## Elastic constant C44, density, Young's modulus and transverse speed of sound across crystals that contain tin

Below are 7 crystals that contain tin. The elastic constant C44, density, Young's modulus and transverse speed of sound in the table come from PBEsol calculations run in VASP.

```
crystal               C44 (GPa)  density (g/cm³)  Young's modulus (GPa)  transverse speed of sound (km/s)
SnSiO4 (I4_1/a)           53.64            5.966                 198.15                              3.52
MgSnPbS3 (P3m1)           45.60            5.521                  83.84                              2.43
Cd2SnS3 (P-3m1)           36.11            5.788                  81.76                              2.32
KInSn (half-Heusler)      11.90            4.651                  37.04                              1.78
CdSn2Te2Se (P3m1)         25.99            6.732                  55.54                              1.76
AgPdSn2 (P-3m1)           47.87            8.932                  65.30                              1.63
KSnPBr2 (P-6m2)           10.08            3.650                  22.06                              1.49
```

There is a tendency for the elastic constant C44 to be higher where the density is higher. CdSn2Te2Se and MgSnPbS3 go against this: the density of CdSn2Te2Se is higher (6.732 g/cm³ against 5.521 g/cm³), yet its elastic constant C44 is lower (25.99 GPa against 45.60 GPa). The density ranges from 3.650 g/cm³ for KSnPBr2 up to 8.932 g/cm³ for AgPdSn2.